The table lists the gap between filled and empty levels and defect formation energy of 11 point defects in crystals that contain zinc. All values were calculated with r2SCAN in VASP 6.6.1.

```
crystal        crystal structure                                               defect  gap between filled and empty levels (eV)  defect formation energy (eV)
Mg2ZnHgO4                   Amm2                  Zn-on-Hg antisite, cell of 32 atoms                                     1.262                          -3.0
CaZn2P2                    P-3m1                  Ca-on-Zn antisite, cell of 30 atoms                                     1.216                          -0.2
ZnCd2Hg3Te3S3                 Cm                    Ar interstitial, cell of 37 atoms                                     0.329                           1.6
ZnGeSb2                    I-42d                         Sb vacancy, cell of 31 atoms                                     0.000                           1.8
Zn5CdTeSe5                    Cm                    Se interstitial, cell of 37 atoms                                     1.405                           1.9
TiZnO3                       R-3                     O interstitial, cell of 41 atoms                                     3.224                           1.9
MgZnCdTe3                   P3m1                    Cd interstitial, cell of 25 atoms                                     0.219                           2.3
ZnCd5O6                    P-3m1            O vacancy (site 3 of 3), cell of 35 atoms                                     0.000                           3.6
Zn2SeS                     P-4m2                          S vacancy, cell of 31 atoms                                     2.317                           4.1
Mg3ZnO4                    Pm-3m                         Zn vacancy, cell of 31 atoms                                     0.000                           4.3
MgZn2CdO4                    R3m  O vacancy (next to 1 Cd and 3 Mg), cell of 31 atoms                                     1.465                           5.0
```

No clear tendency links the defect formation energy to the gap between filled and empty levels in these data.

The defects carry no charge. Energies are stated for exchange of atoms with the pure elements.